Listed below are 7 crystals of space group Cmmm that contain tungsten together with their densities of states near the Fermi level, as calculated with PBE using CP2K. Structural relaxation preceded these calculations and was performed with PBEsol. The column with the mean atomic mass is derived from the formula and not from any calculation.

| crystal | DOS within 0.2 eV of the Fermi level (states/eV per atom) | mean atomic mass (u) |
|---|---|---|
| TiWO4 | 0.59 | 49.3 |
| RhWS2O2 | 0.52 | 63.8 |
| VW | 0.86 | 117.4 |
| Zr2W | 1.29 | 122.1 |
| WMo2 | 0.55 | 125.2 |
| NbW | 0.59 | 138.4 |
| TaW | 0.72 | 182.4 |

Here the mean atomic mass varies without clear regard to the density of states near the Fermi level. The density of states near the Fermi level ranges from 0.52 states/eV per atom for RhWS2O2 to 1.29 states/eV per atom for Zr2W. In the series VW 0.86 states/eV per atom, NbW 0.59 states/eV per atom, TaW 0.72 states/eV per atom, one element is replaced by the next heavier member of its group, but the density of states near the Fermi level does not change in one direction throughout.